None of the values in this table are measured. The formation energy and mean nearest-neighbour distance of these 19 crystals of four elements come from PBEsol calculations carried out in VASP 6.6.1.

```
crystal     structure  formation energy (eV/atom)  mean nearest-neighbour distance (Å)
KLaZr2O6         Pmm2                       -3.31                                2.177
LuYAl2O6           R3                       -3.23                                1.996
RbKVF6          F-43m                       -2.89                                2.089
HfNb2VO8         Pmmm                       -2.83                                2.012
Lu2VAsO8        I-4m2                       -2.74                                1.798
ZrTiGe2O6         R3m                       -2.41                                1.943
TaNbPb2O6      P4/mmm                       -2.13                                2.173
TiCu2WO6          R-3                       -1.87                                1.948
HfVCu2O4       P4/mmm                       -1.57                                2.141
Sr2HfTiN4        C2/m                       -1.40                                2.266
Al5GaP2N4        P31m                       -0.84                                1.972
Sc2Ga2As3N     I4/mmm                       -0.66                                2.343
NbW2Si5Ge        I4mm                       -0.44                                2.622
Hf2Co4SiGe     P4/mmm                       -0.41                                2.489
TaV2CrC4         C2/m                       -0.37                                2.039
TaWSi2Ge2      P4/mmm                       -0.31                                2.647
CdCu2GeSe4        I-4                       -0.30                                2.418
Ga5Sb2AsP2         Cm                       -0.23                                2.431
CuAg2AsSe4       Aem2                       -0.01                                2.411
```

- The highest formation energy in the table belongs to CuAg2AsSe4, at -0.01 eV/atom, and the lowest to KLaZr2O6, at -3.31 eV/atom.
- As a rule, the crystals with a higher formation energy also have a larger mean nearest-neighbour distance, though the rule is not strict.
- A counterexample is TiCu2WO6, which has a higher formation energy than KLaZr2O6 (-1.87 eV/atom against -3.31 eV/atom) and still a mean nearest-neighbour distance that is smaller (1.948 Å against 2.177 Å).
- Among the crystals that contain oxygen, of which there are 8, the formation energy averages -2.51 eV/atom. The rest of the table averages -0.71 eV/atom.